**Bulk modulus, transverse speed of sound, Poisson's ratio and mean nearest-neighbour distance across crystals that contain selenium**

Table below has 9 crystals that contain selenium. Columns: bulk modulus, transverse speed of sound, Poisson's ratio and mean nearest-neighbour distance. All values calculated with MACE-MPA-0 in MACE.

<table>
<tr><th>crystal</th><th>structure</th><th>bulk modulus (GPa)</th><th>transverse speed of sound (km/s)</th><th>Poisson's ratio</th><th>mean nearest-neighbour distance (Å)</th></tr>
<tr><td>Zn6Se5S</td><td>C2/m</td><td>71.9</td><td>2.5</td><td>0.284</td><td>2.6150</td></tr>
<tr><td>MgZnSe2</td><td>R-3m</td><td>67.0</td><td>2.5</td><td>0.298</td><td>2.7017</td></tr>
<tr><td>Mg6ZnSe7</td><td>R-3m</td><td>62.6</td><td>2.9</td><td>0.248</td><td>2.7317</td></tr>
<tr><td>ZrHfSiGeSe8</td><td>I-4</td><td>61.4</td><td>1.6</td><td>0.380</td><td>2.4673</td></tr>
<tr><td>Ta4InTe4Se4</td><td>F-43m</td><td>53.4</td><td>1.5</td><td>0.356</td><td>2.6263</td></tr>
<tr><td>Sc2AlGaSe6</td><td>R3</td><td>47.2</td><td>2.4</td><td>0.263</td><td>2.5812</td></tr>
<tr><td>InCoAgSe3</td><td>Cm</td><td>41.6</td><td>1.5</td><td>0.367</td><td>2.4577</td></tr>
<tr><td>Hg2TeSe</td><td>P3m1</td><td>37.0</td><td>1.3</td><td>0.342</td><td>2.7630</td></tr>
<tr><td>K4SeS4</td><td>P-43m</td><td>17.0</td><td>1.9</td><td>0.313</td><td>2.7552</td></tr>
</table>

Largest value of Poisson's ratio is for ZrHfSiGeSe8 (0.380). Smallest is for Mg6ZnSe7 (0.248). As transverse speed of sound goes up, Poisson's ratio mostly goes down. A few rows do not fit. One case that does not fit: ZrHfSiGeSe8 against Hg2TeSe. The transverse speed of sound of ZrHfSiGeSe8 is higher (1.6 km/s against 1.3 km/s). Its Poisson's ratio is higher (0.380 against 0.342). Mean Poisson's ratio for the 3 crystals that contain zinc: 0.277. For the rest: 0.337.